Comparing Poisson's ratio, elastic constant C44 and Young's modulus across crystals of space group P3m1 that contain nitrogen

For 9 crystals of space group P3m1 that contain nitrogen, the Poisson's ratio, elastic constant C44 and Young's modulus were calculated with MACE-MPA-0. The calculations were done in MACE 0.3.16. The table shows the results.

```
crystal     Poisson's ratio  C44 (GPa)  Young's modulus (GPa)
AlWN2                  0.36      71.83                  199.2
In6As5N                0.35      17.47                   51.5
Mg4Si3SnN8             0.34      43.55                  126.2
MgHfN2                 0.32      29.66                  178.1
TiVCrN3                0.31     141.66                  283.5
HfTiVN3                0.28     140.63                  326.6
MgGeN2                 0.28      53.97                  172.9
YAl3Ga2N6              0.26     116.55                  302.9
Hf2NbC2N               0.24     183.38                  432.6
```

AlWN2 has a Poisson's ratio of 0.36. This is the highest Poisson's ratio in the table. Hf2NbC2N has the lowest Poisson's ratio, at 0.24. In most cases, a higher Young's modulus goes with a lower Poisson's ratio. Comparing AlWN2 and Mg4Si3SnN8 shows an exception. The Young's modulus is higher for AlWN2 (199.2 GPa) than for Mg4Si3SnN8 (126.2 GPa). The Poisson's ratio, however, is higher for AlWN2 (0.36) than for Mg4Si3SnN8 (0.34).